### Films with (010) faces: work function, density of states near the Fermi level and surface energy

The table lists work function, density of states near the Fermi level and surface energy for 10 films with (010) faces, calculated with PBEsol in SIESTA.

| crystal | crystal structure | film | work function (eV) | DOS within 0.2 eV of the Fermi level (states/eV per atom) | surface energy (J/m²) |
|---|---|---|---|---|---|
| ZrTiN2(010) | Pmmn | 6.6 Å | 2.4 | 0.4 | 1.57 |
| ZnAl2Ga2Pt(010) | R3m | 4.2 Å | 4.2 | 0.4 | 1.21 |
| PdPtSi2(010) | Pmc2_1 | 18.0 Å | 4.8 | 0.4 | 2.34 |
| NiSi2P3(010) | Imm2 | 11.1 Å | 5.5 | 0.4 | 0.98 |
| Ta3CN2(010) | Cm | 7.4 Å | 4.1 | 0.5 | 3.40 |
| Ni2Si(010) | Pnma | 7.4 Å | 4.9 | 0.6 | 2.44 |
| TiSi2(010) | Fddd | 6.1 Å | 4.6 | 0.6 | 2.25 |
| Sr2CuO3(010) | Immm | 4.0 Å | 3.1 | 0.7 | 1.20 |
| TiSi(010) | Cmmm | 10.3 Å | 3.5 | 0.7 | 1.48 |
| Pd3Pt2(010) | Immm | 7.9 Å | 5.3 | 1.9 | 2.17 |

The values of work function and surface energy in the table are not related in a clear way. For the subset of 3 crystals that contain titanium, the average work function is 3.5 eV. The complementary subset averages 4.6 eV.